Calculated with MACE-MPA-0 in MACE, the maximum zone-centre phonon frequency without LO shift, minimum optical phonon frequency, Poisson's ratio and volume per atom of 12 crystals that contain cobalt are summarized in the following table.

| crystal | structure | max. phonon at Γ, no LO shift (cm⁻¹) | min. optical phonon at Γ (cm⁻¹) | Poisson's ratio | volume per atom (Å³) |
|---|---|---|---|---|---|
| KYCo2O6 | P4/mmm | 501 | −96.7 | 0.32 | 11.0 |
| CoCu2Ag | P6/mmm | 310 | −71.1 | 0.33 | 16.6 |
| CoNiPtSi6 | Imm2 | 362 | 77.3 | 0.39 | 14.2 |
| Co2RuSi6 | P-3m1 | 355 | 79.8 | 0.41 | 13.7 |
| HfCo3Si4 | Pm | 423 | 83.5 | 0.34 | 12.4 |
| CoIrSiGe | Pmn2_1 | 432 | 85.9 | 0.30 | 14.0 |
| Ti2Co3Si4 | P-3m1 | 360 | 98.3 | 0.35 | 14.0 |
| Fe3Co2Ni7 | Pmm2 | 262 | 108.6 | 0.29 | 11.2 |
| FeCo2Ni4Ag | Pmm2 | 248 | 114.6 | 0.30 | 12.0 |
| FeCoNi2 | Pmma | 256 | 129.2 | 0.29 | 11.2 |
| Al2GaCo3 | P4/mmm | 359 | 139.4 | 0.27 | 11.7 |
| Co2P | antifluorite | 393 | 281.5 | 0.29 | 11.3 |

Of all entries, Co2RuSi6 has the highest Poisson's ratio (0.41) and Al2GaCo3 the lowest (0.27). Across the table, Poisson's ratio and minimum optical phonon frequency broadly move in opposite directions. One departure from this trend involves Co2RuSi6 and KYCo2O6: although the Poisson's ratio of Co2RuSi6 is higher (0.41 versus 0.32), its minimum optical phonon frequency, 79.8 cm⁻¹, is higher than that of KYCo2O6, −96.7 cm⁻¹. The table reports imaginary phonon frequencies with a negative sign. A structure showing one or more of them is unstable in its present form.